Effective hole mass and band gap of crystals of space group Cm that contain antimony

We calculate the effective hole mass and band gap of 9 crystals of space group Cm that contain antimony. We use r2SCAN and run the calculations in VASP. The table below shows the results. The formula fixes the mean atomic mass. The calculations do not produce it.

| crystal | hole mass (mₑ) | band gap (eV) | mean atomic mass (u) |
|---|---|---|---|
| GaB5Sb2As4 | 0.239 | 0.5 | 55.6 |
| AlGa2InSb4 | 0.083 | 0.5 | 96.0 |
| Al2InB3SbAs5 | 0.202 | 0.6 | 58.1 |
| Al3GaIn2Sb5As | 0.122 | 0.6 | 88.7 |
| Al8In2Sb2As3P5 | 0.346 | 0.7 | 53.4 |
| Al8In2Sb4AsP5 | 0.299 | 0.8 | 58.1 |
| Al3Ga2Sb4As | 0.153 | 0.9 | 78.2 |
| Al3GaInSb5 | 0.159 | 1.1 | 87.4 |
| Al2InSb3 | 0.154 | 1.2 | 89.0 |

Compare the mean atomic mass with the band gap. No clear trend links them in this set. The mean atomic mass of Al3GaIn2Sb5As is 88.7 u. The mean atomic mass of Al3GaInSb5 is 87.4 u, nearly the same. Yet the band gap is 0.6 eV for Al3GaIn2Sb5As and 1.1 eV for Al3GaInSb5.